## Calculated outward shift of the neighbours and maximum shift of a host atom for point defects in crystals that contain aluminium

The table lists outward shift of the neighbours and maximum shift of a host atom for 19 point defects in crystals that contain aluminium. All values were calculated with PBEsol in the unnamed plane-wave code.

| crystal | crystal structure | defect | mean outward shift of neighbours (Å) | max. shift of a host atom (Å) |
|---|---|---|---|---|
| AlIn4Sb2P3 | R3m | Al-on-In antisite (site 2 of 4), cell of 30 atoms | −0.133 | 0.15 |
| Zr2Al4C5 | R-3m | Al vacancy (site 1 of 2), cell of 43 atoms | 0.315 | 0.48 |
| TiAl2Ag | P4/mmm | Ag vacancy, cell of 31 atoms | −0.050 | 0.05 |
| AlP | wurtzite | Al vacancy, cell of 35 atoms | −0.091 | 0.11 |
| ScAlN2 | P4/mmm | Al vacancy, cell of 63 atoms | 0.237 | 0.26 |
| Zn3Al2Pt3 | Pm | Pt-on-Al antisite (13-fold site), cell of 32 atoms | 0.017 | 0.28 |
| Al4CuIr | I422 | Ir vacancy, cell of 23 atoms | −0.057 | 0.15 |
| ThAlRh | P-62m | Th vacancy, cell of 26 atoms | −0.019 | 0.15 |
| TiAlO3 | R3c | Ti-on-Al antisite, cell of 40 atoms | 0.153 | 0.17 |
| AlInSbN | P3m1 | N vacancy, cell of 35 atoms | −0.892 | 0.89 |
| Ga3AlN4 | P3m1 | N vacancy (site 2 of 4), +3% biaxial strain in the (0001) plane, cell of 31 atoms | −0.050 | 0.11 |
| LiAlO2 | R-3m | Al vacancy, cell of 63 atoms | 0.124 | 0.13 |
| Al4In4Sb5As3 | R3m | In-on-Sb antisite (site 3 of 5), cell of 48 atoms | 0.000 | 0.06 |
| Al2Cd3SnO8 | Cm | O vacancy (site 8 of 8), cell of 27 atoms | 0.268 | 0.34 |
| Al2InAs3 | P3m1 | As vacancy (next to 3 Al and 1 In), cell of 53 atoms | −0.159 | 0.96 |
| AlGa2SbP2 | Imm2 | P vacancy (next to 4 Ga), −2.25% biaxial strain in the (001) plane, cell of 29 atoms | −0.390 | 0.75 |
| Al3In5P8 | R3m | In vacancy (site 1 of 5), cell of 47 atoms | −0.342 | 0.41 |
| AlGaIn2P4 | Cm | P-on-Ga antisite (site 1 of 2), cell of 32 atoms | −0.052 | 0.14 |
| TbAl4 | Imma | Al vacancy (6-fold site), cell of 29 atoms | −0.152 | 0.15 |

Maximum shift of a host atom and outward shift of the neighbours show no clear relation in this table.